## Crystals of two elements, calculated volume per atom, elastic constant C12 and elastic constant C44

The 12 crystals of two elements in the table come with their volume per atom, elastic constant C12 and elastic constant C44. These are PET-OMat-S results from UPET.

| crystal | structure | volume per atom (Å³) | C12 (GPa) | C44 (GPa) |
|---|---|---|---|---|
| In7Mo | Im-3m | 24.2 | 47 | 15 |
| Au3Pt4 | R3m | 16.5 | 166 | 19 |
| RhGe | CsCl type | 14.6 | 174 | 21 |
| ThOs2 | cubic Laves | 19.3 | 198 | 30 |
| In2Co3 | R-3m | 15.5 | 100 | 32 |
| AlRh | P3m1 | 14.4 | 79 | 35 |
| Si9Ge | I-4 | 20.7 | 45 | 71 |
| GaNi | CsCl type | 12.4 | 136 | 78 |
| MnPt | P4/mmm | 15.0 | 54 | 89 |
| Fe2Ni3 | I4/mmm | 11.4 | 234 | 96 |
| FePt | CsCl type | 14.2 | 236 | 98 |
| RhRu9 | P-6m2 | 13.8 | 171 | 141 |

A larger volume per atom mostly goes with a lower elastic constant C44 here. Compare Si9Ge (volume per atom 20.7 Å³, elastic constant C44 71 GPa) with RhGe (volume per atom 14.6 Å³, elastic constant C44 21 GPa). Here the crystal with the larger volume per atom has the higher elastic constant C44.